## Density, formation energy and lattice parameter c across crystals of space group P-62m that contain nitrogen

For 6 crystals of space group P-62m that contain nitrogen, we calculated the density, formation energy and lattice parameter c. The calculations used PBE and were carried out in ABINIT.

| crystal | density (g/cm³) | formation energy (eV/atom) | c (Å) |
|---|---|---|---|
| Sr2H3NO6 | 3.439 | -1.5524 | 3.590 |
| Ba2H3NO6 | 3.923 | -1.5369 | 3.833 |
| Ta2NbN3 | 11.942 | -1.1905 | 2.915 |
| Ta2VN3 | 11.490 | -1.1506 | 2.887 |
| Ta2MoN3 | 12.217 | -0.9127 | 2.908 |
| Ta2RuN3 | 12.502 | -0.7272 | 2.898 |

The lattice parameter c is largest for Ba2H3NO6 (3.833 Å) and smallest for Ta2VN3 (2.887 Å). There is a clear tendency here. The lattice parameter c is usually smaller when the formation energy is higher. Compare Ba2H3NO6 with Sr2H3NO6. The formation energy is -1.5369 eV/atom for Ba2H3NO6 and -1.5524 eV/atom for Sr2H3NO6. The lattice parameter c is 3.833 Å for Ba2H3NO6 and 3.590 Å for Sr2H3NO6. So Ba2H3NO6 has the higher formation energy but the larger lattice parameter c.

With PBE, crystals usually come out slightly too large. Their densities are then slightly too low.